Computed minimum direct gap and electron affinity of films with (100) faces

The table below lists 17 films with (100) faces together with their minimum direct gap and electron affinity, all of which were calculated with HSE06@PBE in GPAW 26.7.0. Before these calculations, the crystal structures had been relaxed with a different method, namely PBEsol.

```
crystal,crystal structure,film,minimum direct gap (eV),electron affinity (eV)
AlIn2P3(100),I-4m2,4.1 Å,2.7,3.5
Ga2InP3(100),I-4m2,3.9 Å,2.3,3.4
PbBrF(100),P4/nmm,6.2 Å,3.7,3.0
BaSrO4(100),Pmn2_1,10.1 Å,4.0,0.8
Si3Ge(100),C2/m,"12.7 Å, H-capped",1.6,3.6
CsRbO2(100),Imm2,10.5 Å,2.4,0.9
ZrHfO4(100),P2_1,15.1 Å,5.3,3.0
MgZnO2(100),Pmn2_1,8.2 Å,3.9,3.3
Ga3As2P(100),Pmn2_1,5.9 Å,1.4,4.7
Bi2Se2O(100),P4/nmm,8.1 Å,1.5,4.3
GaIn2P3(100),I-4m2,4.0 Å,2.3,3.5
Bi2Se3(100),Pnma,11.7 Å,1.6,4.1
CdPbSe2(100),Pmn2_1,8.1 Å,1.8,3.8
SiO2(100),–,"10 Å, O at the surface",6.6,3.4
Zr3Hf2O10(100),–,"9 Å, Hf at the surface",5.1,1.3
Al2O3(100),C2/m,5.8 Å,6.1,2.3
Li2GeO3(100),Cmc2_1,14.4 Å,5.6,2.0
```

A general trend links the two properties, in that a larger minimum direct gap usually comes with a smaller electron affinity. Compare SiO2(100) with CsRbO2(100): SiO2(100) has the larger minimum direct gap, 6.6 eV against 2.4 eV, while its electron affinity of 3.4 eV is larger than the 0.9 eV of CsRbO2(100). The two ends of the table in electron affinity are Ga3As2P(100), with 4.7 eV, and BaSrO4(100), with 0.8 eV, the former having the largest electron affinity and the latter the smallest electron affinity. A mean electron affinity of 2.4 eV is found for the 9 crystals that contain oxygen, against 3.7 eV for all the rest.